Here you will find calculated values of the volume per atom and density of states near the Fermi level for 16 crystals of three elements. The calculations were done with PBE in GPAW 26.7.0.

\begin{tabular}{lrrr}
\hline
crystal & structure & volume per atom (Å³) & DOS within 0.2 eV of the Fermi level (states/eV per atom) \\
\hline
Ta3WN2 & Imm2 & 13.02 & 0.404 \\
KB2C6 & Amm2 & 13.86 & 0.229 \\
TaW2Si6 & Fmmm & 14.05 & 0.267 \\
Ti3InC & Pm-3m & 15.30 & 0.698 \\
Ta4GeC3 & P-43m & 16.39 & 0.370 \\
Ta3Nb2Ru3 & R-3m & 16.83 & 0.976 \\
MgPt4Sn & F-43m & 18.17 & 0.700 \\
TaNbGe & P3m1 & 18.35 & 0.537 \\
LaZn2Si2 & Imm2 & 18.97 & 0.278 \\
CuGeP2 & I-42d & 19.29 & 0.518 \\
Cu3AuSn4 & P2/m & 20.48 & 0.347 \\
Zr2Al3Tl3 & P-4m2 & 21.02 & 0.513 \\
BaGa4Ag3 & P4/mmm & 22.77 & 0.480 \\
In2Au3Sn2 & C2/m & 24.18 & 0.453 \\
Ca2CdPd & Amm2 & 27.07 & 0.588 \\
GeSnPb2 & Pmm2 & 36.54 & 0.281 \\
\hline
\end{tabular}

Ta3Nb2Ru3 has the highest density of states near the Fermi level in this set, 0.976 states/eV per atom, while KB2C6 has the lowest, 0.229 states/eV per atom. The density of states near the Fermi level does not follow the volume per atom in any clear way here.